## Computed density of states near the Fermi level and mean nearest-neighbour distance for a set of sheets that contain tellurium

For 15 sheets that contain tellurium, the table reports density of states near the Fermi level and mean nearest-neighbour distance as obtained from calculations with LDA. These calculations were carried out in GPAW.

```
crystal,form,DOS within 0.2 eV of the Fermi level (states/eV per atom),mean nearest-neighbour distance (Å)
ZrMoTe2Se2,single layer,0.615,2.6167
Nb2TeS3,single layer,0.877,2.4834
HfTe2,single layer,0.310,2.8343
TiTe2,single layer,0.496,2.7183
Zr2PtSnTe8,single layer,0.395,2.7523
ZrTe2,single layer,0.342,2.8535
MnGe2Te4,single layer,0.464,2.6803
In2GeTe3S,single layer,0.287,2.7612
HfTeS,"parallel, Te over Hf",0.250,2.6154
Pt2TeSe,single layer,0.579,2.4910
In2GeTe2S2,single layer,0.218,2.6661
CoTe2,"parallel, Te over a deeper Te",0.529,2.4820
ZrNbTe2Se2,single layer,0.527,2.6515
In2SnTe4,single layer,0.246,2.9195
ZrVTe2Se2,single layer,0.639,2.5735
```

In most cases, a higher density of states near the Fermi level goes with a smaller mean nearest-neighbour distance. A counterexample is found in TiTe2 and HfTeS. With 0.496 states/eV per atom against 0.250 states/eV per atom, TiTe2 has the higher density of states near the Fermi level. With 2.7183 Å against 2.6154 Å, its mean nearest-neighbour distance is still larger than that of HfTeS. The tendency also fails for ZrTe2 and In2GeTe2S2. Of the two, ZrTe2 has the higher density of states near the Fermi level, at 0.342 states/eV per atom, while In2GeTe2S2 has 0.218 states/eV per atom. The mean nearest-neighbour distance of ZrTe2, at 2.8535 Å, is larger than that of In2GeTe2S2, at 2.6661 Å.